## Worked example: elastic constant C44, elastic constant C12 and density of crystals of space group P3m1 that contain nitrogen

Let us work through a set of 7 crystals of space group P3m1 that contain nitrogen. Their elastic constant C44, elastic constant C12 and density were calculated with UPET at the PET-OMat-S level and are listed below.

| crystal | C44 (GPa) | C12 (GPa) | density (g/cm³) |
|---|---|---|---|
| TiCoN2 | 29 | 163.48 | 5.653 |
| GaIn2As2N | 22 | 40.07 | 5.623 |
| In6SbAsP2N2 | 21 | 41.86 | 5.479 |
| MgSnN2 | 50 | 81.33 | 4.911 |
| Ga3P2N | 48 | 52.21 | 4.447 |
| Al5GaAs3N3 | 45 | 53.18 | 3.999 |
| AlBPN | 65 | 71.11 | 2.950 |

Here the two properties run against each other: where the elastic constant C44 is higher, the density is usually lower. A departure from this is found for TiCoN2 and In6SbAsP2N2. Although the elastic constant C44 of TiCoN2 is higher (29 GPa versus 21 GPa), its density is higher (5.653 g/cm³ versus 5.479 g/cm³). The highest density in the table belongs to TiCoN2 (5.653 g/cm³). The lowest belongs to AlBPN (2.950 g/cm³).